## Effective electron mass and mean nearest-neighbour distance of crystals of space group Cm that contain arsenic

Here are calculated effective electron mass and mean nearest-neighbour distance for 8 crystals of space group Cm that contain arsenic. The calculations were done with LDA in CP2K.

```
crystal       electron mass (mₑ)  mean nearest-neighbour distance (Å)
Al5Sb2As2P                 0.347                                2.451
Al2GaBAs4                  0.259                                2.256
Al2GaSb2As                 0.179                                2.509
Al2InSb2As                 0.069                                2.547
AlGa3InAs3P2               0.063                                2.393
AlIn3As2P2                 0.046                                2.469
Al2Ga5InAs8                0.042                                2.440
AlGaIn3As3P2               0.039                                2.451
```

Effective electron mass does not follow mean nearest-neighbour distance in any obvious way in these data. The 5 crystals that contain indium have a mean effective electron mass of 0.052 mₑ. The others average 0.262 mₑ.